## Calculated values: transverse speed of sound and longitudinal speed of sound of crystals that contain cadmium

For 13 crystals that contain cadmium I calculated transverse speed of sound and longitudinal speed of sound with MACE-MPA-0. The runs were done in MACE, and the results are in the table.

| crystal | structure | transverse speed of sound (km/s) | longitudinal speed of sound (km/s) |
|---|---|---|---|
| CdHgTeS | R3m | 1.46 | 3.0 |
| In2CdSe4 | I-4 | 1.62 | 2.9 |
| CdPb2Se2S | Immm | 1.69 | 3.2 |
| CaZn2CdO4 | Amm2 | 2.09 | 5.1 |
| AlCd2Cu5 | I4/mmm | 2.12 | 4.3 |
| Be2CdHgS4 | P3m1 | 2.24 | 4.4 |
| MgCdS2 | P-3m1 | 2.28 | 5.0 |
| Zn3CdSeS3 | Amm2 | 2.36 | 4.5 |
| Nb3Cd | Pm-3n | 2.41 | 4.6 |
| Zn3CdO4 | Pm-3m | 2.76 | 5.7 |
| Mg2Zn2CdO5 | Imm2 | 2.78 | 5.8 |
| ZnAl2In2CdO8 | Imm2 | 3.26 | 6.3 |
| CdSi2SnO7 | C2 | 3.52 | 6.8 |

Longitudinal speed of sound ranges from 2.9 km/s for In2CdSe4 to 6.8 km/s for CdSi2SnO7. In most cases, the crystal with the higher transverse speed of sound also has the higher longitudinal speed of sound. Compare Zn3CdSeS3 with CaZn2CdO4: transverse speed of sound 2.36 km/s against 2.09 km/s, so Zn3CdSeS3 has the higher transverse speed of sound. Its longitudinal speed of sound, 4.5 km/s, is still lower than the 5.1 km/s of CaZn2CdO4.